The following table collects calculated effective electron mass, band gap, density and mean nearest-neighbour distance for 11 crystals that contain oxygen. We obtain them with WC in SIESTA.

\begin{tabular}{lrrrr}
\hline
crystal & electron mass (mₑ) & band gap (eV) & density (g/cm³) & mean nearest-neighbour distance (Å) \\
\hline
Zn3CdO4 (Amm2) & 0.1 & 0.40 & 5.8 & 1.975 \\
MgSn3O4 (P2\_1/m) & 0.3 & 0.56 & 5.9 & 2.140 \\
GeSnO4 (P2/c) & 0.2 & 1.00 & 6.5 & 1.930 \\
Sr2ScTaO6 (Pmm2) & 0.4 & 1.25 & 6.3 & 2.120 \\
SiGeO4 (I4\_1/amd) & 0.3 & 1.61 & 4.8 & 1.685 \\
BaSr2Zr3O9 (Cmmm) & 0.5 & 3.15 & 5.7 & 2.231 \\
LaY2ScO6 (P3m1) & 1.2 & 3.54 & 5.7 & 2.234 \\
Zn2Al3GaO8 (R-3m) & 0.3 & 3.57 & 4.9 & 1.936 \\
Y2O3 (R-3c) & 0.5 & 4.38 & 5.2 & 2.228 \\
LaYAl2O6 (R32) & 1.2 & 4.48 & 6.0 & 1.987 \\
MgCO3 (R-3c) & 1.2 & 4.90 & 3.0 & 1.463 \\
\hline
\end{tabular}

The band gap ranges from 0.40 eV for Zn3CdO4 to 4.90 eV for MgCO3. The effective electron mass and the band gap tend to rise together: a larger effective electron mass usually comes with a larger band gap. Sr2ScTaO6 runs against this tendency: its effective electron mass is larger than that of Zn2Al3GaO8 (0.4 mₑ against 0.3 mₑ), yet its band gap is smaller (1.25 eV against 3.57 eV). Splitting the table, we find a mean band gap of 4.13 eV for the 3 crystals that contain yttrium and of 2.06 eV for all others.